# Silicon vacancies: calculated density of states near the Fermi level and defect formation energy

The density of states near the Fermi level and defect formation energy given here for 10 silicon vacancies were obtained by calculation, with PBEsol as the method and Quantum ESPRESSO 7.5 as the code.

```
crystal,crystal structure,defect,DOS within 0.4 eV of the Fermi level (states/eV per atom),defect formation energy (eV)
HfCoNiSi2,C2/m,"Si vacancy (next to 1 Co, 3 Ni and 1 Si), cell of 29 atoms",0.6,2.79
HfTaSi,Pnma,"Si vacancy, cell of 23 atoms",0.6,4.26
Y3Si2I,P-3m1,"Si vacancy, cell of 23 atoms",0.4,1.78
WSiC2,P3m1,"Si vacancy (site 1 of 2), cell of 31 atoms",0.4,6.03
ZrPtSi2,Pmc2_1,"Si vacancy (next to 2 Pt, 4 Si and 4 Zr), cell of 31 atoms",0.5,2.34
HgPt10Si2Pb,Pmmm,"Si vacancy, cell of 27 atoms",0.6,4.52
Pt2Si,I4/mmm,"Si vacancy, cell of 23 atoms",0.3,0.63
LaNi2Si,R-3m,"Si vacancy, cell of 31 atoms",0.7,3.56
MoSi2C3,P3m1,"Si vacancy (site 4 of 4), cell of 47 atoms",0.3,5.82
Si7Sn,P3m1,"Si vacancy (site 1 of 7), cell of 31 atoms",0.2,3.13
```

Within this set of crystals, the defect formation energy does not depend on the density of states near the Fermi level in any evident manner. Of the crystals in the table, the Si vacancy in WSiC2 has the highest defect formation energy, at 6.03 eV, and the Si vacancy in Pt2Si the lowest defect formation energy, at 0.63 eV.